Here are calculated electronic permittivity, mean nearest-neighbour distance and density for 12 crystals of four elements. The calculations were done with PBEsol in the unnamed code. Mean atomic masses are not from the calculations but from the formulas.

| crystal | structure | electronic relative permittivity | mean nearest-neighbour distance (Å) | density (g/cm³) | mean atomic mass (u) |
|---|---|---|---|---|---|
| GaInC3N6 | R3c | 4.39 | 1.389 | 3.611 | 27.69 |
| YV2GaO8 | I-4 | 6.01 | 1.800 | 5.041 | 32.38 |
| Zr2SiGeO8 | I-4m2 | 4.35 | 1.763 | 5.023 | 34.26 |
| Al2GaInN4 | I-4 | 5.69 | 1.934 | 5.186 | 36.82 |
| Al2TlAgF8 | I4/mmm | 2.75 | 1.973 | 5.351 | 43.18 |
| La3LuAl4O12 | Im-3m | 4.83 | 2.025 | 7.060 | 44.58 |
| Ba2AlGa3O8 | P3 | 3.37 | 1.948 | 4.893 | 45.63 |
| Al2Ga2InP5 | Imm2 | 9.73 | 2.383 | 3.622 | 46.31 |
| ZnAg2SiS4 | Pmn2_1 | 6.81 | 2.242 | 4.511 | 54.68 |
| Ba2Sr2CaO5 | Cm | 4.09 | 2.483 | 5.340 | 57.00 |
| Ba3ZrSn2O9 | P4/mmm | 4.83 | 2.234 | 6.890 | 58.98 |
| CsK3Tl4O4 | P1 | 5.16 | 2.463 | 6.400 | 94.31 |

Density does not follow electronic permittivity in any obvious way in these data. With almost equal electronic permittivities, 4.39 for GaInC3N6 and 4.35 for Zr2SiGeO8, the two still differ clearly in density: 3.611 g/cm³ against 5.023 g/cm³. Calculations of this kind don't show whether all of these crystals can be made. Some of them exist only on paper.